Computed density of states near the Fermi level and work function across films that contain selenium

Below are the density of states near the Fermi level and work function of 7 films that contain selenium. All values come from PBEsol calculations run in GPAW 26.7.0. All structures come from an earlier relaxation with PBE.

```
crystal           crystal structure                    film  DOS within 0.2 eV of the Fermi level (states/eV per atom)  work function (eV)
Si2SeO3(100)                      –  8 Å, Se at the surface                                                      0.083                3.48
Cu2TeSe(11-20)                P-6m2                   8.1 Å                                                      0.731                5.11
Ir2SeO3(100)                      –  9 Å, Se at the surface                                                      0.641                4.99
AgSe(110)               zinc blende                  10.5 Å                                                      0.937                5.86
PdSe(11-20)               NiAs type                   3.9 Å                                                      1.003                4.79
Ta4InTe4Se4(001)              F-43m                  16.8 Å                                                      0.415                4.68
PdTeSe(11-20)                  P3m1                   9.9 Å                                                      0.292                4.71
```

At 1.003 states/eV per atom, the density of states near the Fermi level of PdSe(11-20) is the highest in the set, while Si2SeO3(100) comes lowest with 0.083 states/eV per atom. Where the work function is larger, the density of states near the Fermi level is usually higher too. The trend does not hold for Cu2TeSe(11-20) and PdSe(11-20). Although Cu2TeSe(11-20) has the larger work function (5.11 eV against 4.79 eV), its density of states near the Fermi level is lower: 0.731 states/eV per atom against 1.003 states/eV per atom. For PdSe(11-20) and PdTeSe(11-20), the work function is about the same (4.79 eV, 4.71 eV), while the density of states near the Fermi level differs clearly (1.003 states/eV per atom, 0.292 states/eV per atom).